Using VASP 6.6.1 with PBEsol, we computed the change in volume per atom, distance to the site's neighbours and maximum gap near the Fermi level of 14 point defects in crystals that contain oxygen. The table summarizes the results.

```
crystal     crystal structure                                                              defect  change in volume (%)  mean distance to neighbours (Å)  max. gap near the Fermi level (eV)
Na3BiO4                  P2/c                                          Li-doped, cell of 32 atoms                 -1.65                            2.360                                 2.3
LuH3O3                   P6_3                                          Ti-doped, cell of 28 atoms                 -0.65                            2.352                                 3.6
Rh2O3                    R-3c                                                             16.7% N                 -0.60                            1.981                                 0.4
TiO2                     Pnnm  V-doped, −1.2% biaxial strain in the (100) plane, cell of 24 atoms                 -0.49                            1.913                                 1.3
Mg3ZnO4                  C2/m                                          Cu-doped, cell of 32 atoms                 -0.27                            2.136                                 2.1
ZrHf2TiO8                  Pm                                                             6.25% N                  0.47                            2.409                                 1.6
ZrO2                     Pnma                                                             6.25% N                  0.60                            2.143                                 2.9
Ba3Hf2SnO9             P4/mmm                                           Y-doped, cell of 30 atoms                  0.69                            2.821                                 2.0
SiO2                       P1                                                            12.5% Bi                  0.83                            2.112                                 4.2
MgCO3                    R-3c                                           N-doped, cell of 30 atoms                  0.92                            1.312                                 3.3
ZrHfO4                  P-4m2                                                             12.5% Y                  1.09                            2.246                                 4.2
BaNiO3                 P6_3mc                                          Au-doped, cell of 30 atoms                  3.58                            2.005                                 0.9
Mg2ZnCdO4                  Pm                                                            12.5% Bi                  4.02                            2.260                                 1.5
ScAl2GaO6               P-3m1                                                            4.17% Cl                  4.40                            2.322                                 3.0
```

For these crystals, knowing the maximum gap near the Fermi level says little about the distance to the site's neighbours.